**Computed formation energy, density of states near the Fermi level and band gap of crystals that contain zinc**

Below are 7 crystals that contain zinc with their formation energy, density of states near the Fermi level and band gap. Each value was calculated in VASP with PBE.

```
crystal,formation energy (eV/atom),DOS within 0.2 eV of the Fermi level (states/eV per atom),band gap (eV)
ZnIn2PbO6 (P-6m2),-1.163,0.24,0.000
Ti4ZnGeC2 (P-6m2),-0.722,0.49,0.000
BaZn2Ga2 (P4/nmm),-0.330,0.47,0.000
ZnPd4Pb (P-6m2),-0.275,0.40,0.000
LaZn2Al2 (P-3m1),-0.131,0.76,0.000
V3Zn3Ga2N2 (P-4m2),-0.104,0.71,0.000
Zr2HfZn (Heusler),0.044,1.22,0.000
```

The table shows a trend. Where the formation energy is higher, the density of states near the Fermi level is mostly higher. ZnPd4Pb is an exception. Its formation energy is higher than that of Ti4ZnGeC2 (-0.275 eV/atom against -0.722 eV/atom). Yet its density of states near the Fermi level is lower: 0.40 states/eV per atom against 0.49 states/eV per atom. Among these crystals, the formation energy of Zr2HfZn is highest, at 0.044 eV/atom. The formation energy of ZnIn2PbO6 is lowest, at -1.163 eV/atom.